**Distance to the site's neighbours, change in volume per atom and maximum gap near the Fermi level in point defects in crystals that contain oxygen**

Using the unnamed code and HSE06, I worked out the distance to the site's neighbours, change in volume per atom and maximum gap near the Fermi level of 8 point defects in crystals that contain oxygen. The results are gathered in the table.

```
crystal  crystal structure                      defect  mean distance to neighbours (Å)  change in volume (%)  max. gap near the Fermi level (eV)
Ca3GeO               Pm-3m   S-doped, cell of 40 atoms                           2.5549                   4.4                                 0.5
SrCaO4                  C2  La-doped, cell of 54 atoms                           2.4702                   1.7                                 3.2
ZrO2                P2_1/c  Ce-doped, cell of 24 atoms                           2.2597                   2.8                                 4.0
CdSbO3                  R3  In-doped, cell of 40 atoms                           2.1916                   0.3                                 1.8
SrTiO3    cubic perovskite  Ce-doped, cell of 40 atoms                           2.1188                   5.3                                 3.4
TiO2              P4_2/mnm  Pt-doped, cell of 24 atoms                           1.9921                   0.7                                 2.6
SiO2                  C2/c  Ge-doped, cell of 24 atoms                           1.7260                   2.2                                 7.1
RbReO4              I4_1/a  Tc-doped, cell of 48 atoms                           1.6997                  -0.1                                 5.4
```

The maximum gaps near the Fermi level range from 0.5 eV for S-doped Ca3GeO up to 7.1 eV for Ge-doped SiO2. I see a general tendency for the maximum gap near the Fermi level to be smaller when the distance to the site's neighbours is larger. It is a tendency, not a law. The tendency does not hold for Ce-doped ZrO2 compared with Pt-doped TiO2. Although the distance to the site's neighbours of Ce-doped ZrO2 is larger (2.2597 Å against 1.9921 Å), its maximum gap near the Fermi level, 4.0 eV, is larger than the 2.6 eV of Pt-doped TiO2.